# Lattice parameter c, density and volume per atom across crystals of space group Pnnm that contain carbon

Below are the lattice parameter c, density and volume per atom of 6 crystals of space group Pnnm that contain carbon, each calculated with MACE-MPA-0 using MACE.

| crystal | c (Å) | density (g/cm³) | volume per atom (Å³) |
|---|---|---|---|
| Co2C | 2.8561 | 7.9 | 9.15 |
| MgB2C2 | 2.7662 | 2.5 | 9.13 |
| Mo2C | 3.0090 | 9.1 | 12.35 |
| Ta2C | 3.1305 | 14.9 | 13.91 |
| Nb2C | 3.1154 | 7.8 | 14.03 |
| W2C | 3.0178 | 16.6 | 12.64 |

On the whole, the lattice parameter c follows the volume per atom: a larger volume per atom mostly comes with a larger lattice parameter c. I note an exception in Nb2C and Ta2C. The volume per atom is 14.03 Å³ for Nb2C and 13.91 Å³ for Ta2C, and the lattice parameter c is 3.1154 Å and 3.1305 Å, so the lattice parameter c of Nb2C is smaller. The volume per atom is largest for Nb2C and smallest for MgB2C2, at 14.03 Å³ and 9.13 Å³ respectively.